**Worked example: elastic constant C11 and density for crystals that contain carbon**

The elastic constant C11 and density of 10 crystals that contain carbon are given below. These values come from calculations with PET-OMAD-S in UPET 0.3.1.

| crystal | C11 (GPa) | density (g/cm³) |
|---|---|---|
| HfTaC2 (R-3m) | 483 | 13.84 |
| HfTaC2 (P4/nmm) | 483 | 13.82 |
| Hf4CN2 (I-4m2) | 415 | 13.46 |
| HfSiC2 (P-4m2) | 336 | 7.41 |
| HfSiC2 (R3m) | 285 | 7.34 |
| Ge2SnC (P-6m2) | 159 | 5.97 |
| NbSi2SnC2 (P3m1) | 155 | 5.51 |
| ZrC (zinc blende) | 187 | 5.34 |
| SrZrB4C4 (P4/m) | 506 | 4.50 |
| Si5CN8 (F-43m) | 567 | 4.05 |

Does the elastic constant C11 follow the density? For these crystals, no clear pattern emerges. The highest elastic constant C11 in the table belongs to Si5CN8, at 567 GPa. The lowest belongs to NbSi2SnC2, at 155 GPa.